The mean nearest-neighbour distance, density of states near the Fermi level, density and band gap of 9 crystals of space group Fm-3m that contain oxygen were computed with r2SCAN in GPAW. The table collects the results.

```
crystal    mean nearest-neighbour distance (Å)  DOS within 0.2 eV of the Fermi level (states/eV per atom)  density (g/cm³)  band gap (eV)
CsLaTa2O6                                 2.21                                                        0.3            8.923           0.00
HfNbPb2O6                                 2.19                                                        0.4            9.467           0.00
Ba2TiTaO6                                 2.19                                                        0.2            7.442           0.00
KLaTa2O6                                  2.18                                                        0.3            8.127           0.00
Ba2FeMoO6                                 2.15                                                        0.2            6.577           0.00
Ba2CoWO6                                  2.14                                                        0.5            7.668           0.00
Ba2CoMoO6                                 2.13                                                        0.5            6.640           0.00
Sr2CuWO6                                  2.10                                                        0.2            6.924           0.00
La2TiCoO6                                 2.10                                                        0.5            6.638           0.00
```

There is a tendency for the mean nearest-neighbour distance to increase with the density. For Sr2CuWO6 and Ba2FeMoO6 the order is not as expected. Sr2CuWO6 has a higher density (6.924 g/cm³ against 6.577 g/cm³) and a smaller mean nearest-neighbour distance (2.10 Å against 2.15 Å).